For 18 crystals that contain nickel, the bulk modulus, elastic constant C11 and elastic constant C13 were calculated with MACE-MPA-0 using MACE 0.3.16. The results are tabulated below. Unlike the other columns, the mean atomic mass followed directly from the formula.

| crystal | structure | bulk modulus (GPa) | C11 (GPa) | mean atomic mass (u) | C13 (GPa) |
|---|---|---|---|---|---|
| GaNi3Hg2 | P4/mmm | 118.09 | 143.2 | 107.8 | 104.43 |
| ErFeNiSi2 | I-4m2 | 134.10 | 231.2 | 67.6 | 102.69 |
| Sr2FeNiO6 | P4/mmm | 128.64 | 215.9 | 38.6 | 91.41 |
| Fe2NiPt | P4mm | 202.11 | 333.2 | 91.4 | 169.10 |
| CoNiIrSi6 | I4mm | 175.77 | 244.6 | 53.2 | 160.41 |
| Ni2PdPt | P4/mmm | 199.60 | 305.2 | 104.7 | 171.74 |
| Ni3IrSi4 | R3 | 195.14 | 271.6 | 60.1 | 154.78 |
| YVNi2Sn2 | R3m | 91.76 | 143.9 | 82.4 | 66.98 |
| AlGa8Ni6 | R-3 | 125.78 | 206.6 | 62.5 | 70.86 |
| TiTaNbNi9 | P4mm | 191.50 | 280.1 | 70.8 | 151.54 |
| CoNiSi2P2 | R3m | 160.72 | 192.7 | 39.3 | 146.36 |
| NiAuSnBi | P3m1 | 82.79 | 119.6 | 145.8 | 59.08 |
| NiPdSi4 | P4/mmm | 138.82 | 175.4 | 46.2 | 121.70 |
| Ni3SnBi | P-6m2 | 106.37 | 168.2 | 100.8 | 54.13 |
| Ni3Si2Ge | Pmm2 | 167.43 | 186.0 | 50.8 | 119.33 |
| InNi2Ag | P4/mmm | 119.95 | 181.8 | 85.0 | 112.46 |
| NiRu2 | P-62m | 279.85 | 469.3 | 86.9 | 173.20 |
| Ni4CuPdSn2 | R-3m | 153.10 | 244.5 | 80.3 | 92.96 |

The highest elastic constant C11 in the table was found for NiRu2, at 469.3 GPa. The lowest elastic constant C11 was that of NiAuSnBi, at 119.6 GPa. In most cases, a crystal with a higher elastic constant C11 also showed a higher bulk modulus. One case ran the other way: ErFeNiSi2, with the higher elastic constant C11 (231.2 GPa against 186.0 GPa for Ni3Si2Ge), had a bulk modulus of 134.10 GPa, lower than the 167.43 GPa of Ni3Si2Ge. The comparison of AlGa8Ni6 with NiPdSi4 likewise gave an exception. With 206.6 GPa, AlGa8Ni6 had the higher elastic constant C11 (175.4 GPa for NiPdSi4), but its bulk modulus (125.78 GPa) was lower than that of NiPdSi4 (138.82 GPa). For the 4 crystals that contain tin, the mean elastic constant C11 came to 169.1 GPa. For the remaining crystals it came to 245.5 GPa.